In this example, GPAW and PBEsol were used to calculate the density of states near the Fermi level, elastic constant C12 and mean nearest-neighbour distance for 11 crystals with the cubic perovskite structure, and the results are collected in the table below.

```
crystal  DOS within 0.2 eV of the Fermi level (states/eV per atom)  C12 (GPa)  mean nearest-neighbour distance (Å)
SrCuH3                                                         0.1       51.6                               2.0092
CsHgCl3                                                        0.1       23.6                               2.8569
CsGaCl3                                                        0.2       24.7                               2.7589
SrFeO3                                                         0.2      105.4                               2.0610
BaNbO3                                                         0.2      104.7                               2.2056
BaVO3                                                          0.3      122.1                               2.1199
CsCdI3                                                         0.3       13.7                               3.1899
TlBiO3                                                         0.4       63.9                               2.2929
LaNbO3                                                         0.5      119.0                               2.1743
CsHfF3                                                         0.8       41.6                               2.3809
TaAgO3                                                         1.3      103.6                               2.1427
```

Looking down the column, BaVO3 has the highest elastic constant C12 in the table (122.1 GPa), while CsCdI3 has the lowest (13.7 GPa). As a general pattern, the mean nearest-neighbour distance tends to be smaller where the elastic constant C12 is higher. Some crystals may not follow it. Looking closely, LaNbO3 and SrCuH3 do not fit the pattern. The elastic constant C12 is 119.0 GPa for LaNbO3 and 51.6 GPa for SrCuH3, while the mean nearest-neighbour distance is 2.1743 Å for LaNbO3 and 2.0092 Å for SrCuH3, so the mean nearest-neighbour distance of LaNbO3 is larger. Splitting the table into two groups helps. Those that contain oxygen, 6 crystals in all, average 103.1 GPa in elastic constant C12, compared with 31.0 GPa for the rest.